Table of effective electron mass, minimum direct gap and mean nearest-neighbour distance for crystals that contain antimony

The table lists effective electron mass, minimum direct gap and mean nearest-neighbour distance for 10 crystals that contain antimony, calculated with PBEsol in VASP.

| crystal | electron mass (mₑ) | minimum direct gap (eV) | mean nearest-neighbour distance (Å) |
|---|---|---|---|
| Al5B2Sb2As5 (R3m) | 0.393 | 0.795 | 2.35 |
| Al2SbP (P-4m2) | 0.225 | 0.521 | 2.47 |
| Cs4NiPdSb4 (C2/m) | 0.333 | 0.578 | 2.95 |
| Al2Ga4SbP5 (Pm) | 0.129 | 0.496 | 2.38 |
| Ba2LaSbO6 (R-3) | 0.640 | 4.081 | 2.19 |
| CsSb4F13 (I-4) | 1.874 | 4.681 | 2.06 |
| BaTaSbO6 (P312) | 0.554 | 2.706 | 2.08 |
| Sb3Se4Br (C2/m) | 0.240 | 0.712 | 2.73 |
| LiSbS2 (R-3m) | 0.265 | 0.887 | 2.69 |
| Ca8Bi3SbO2 (Amm2) | 0.198 | 1.054 | 2.68 |

Of all entries, CsSb4F13 reaches the largest minimum direct gap, 4.681 eV, while Al2Ga4SbP5 has the smallest minimum direct gap, 0.496 eV. In this table, a larger minimum direct gap usually comes with a larger effective electron mass. Not every pair fits. Although the minimum direct gap of Ca8Bi3SbO2 is larger than that of Cs4NiPdSb4 (1.054 eV, 0.578 eV), its effective electron mass, 0.198 mₑ, is smaller than the 0.333 mₑ of Cs4NiPdSb4.

Such calculations cannot tell whether all of these crystals can be prepared. Some of them are known only on paper.